In the table, 6 crystals of space group P6_3/mmc are given with their minimum direct gaps, which were obtained from G0W0@PBE calculations in VASP 6.6.1. The crystal structures had been relaxed with rVV10 before these calculations. The mean atomic mass is derived from the formula of each crystal rather than calculated.

| crystal | minimum direct gap (eV) | mean atomic mass (u) |
|---|---|---|
| MoTe2 | 1.22 | 117 |
| MoSe2 | 1.71 | 85 |
| WO2 | 2.23 | 72 |
| GaN | 2.66 | 42 |
| AlN | 3.94 | 20 |
| BN | 5.19 | 12 |

For all crystals, the ranking by mean atomic mass is found to be the ranking by minimum direct gap turned around. Down the group, the minimum direct gap is found to decrease at each step (BN 5.19 eV, AlN 3.94 eV, GaN 2.66 eV).

Of all crystals in the table, MoTe2 has the smallest minimum direct gap (1.22 eV) and BN the largest (5.19 eV). The 3 crystals that contain nitrogen have a mean minimum direct gap of 3.93 eV, the others one of 1.72 eV.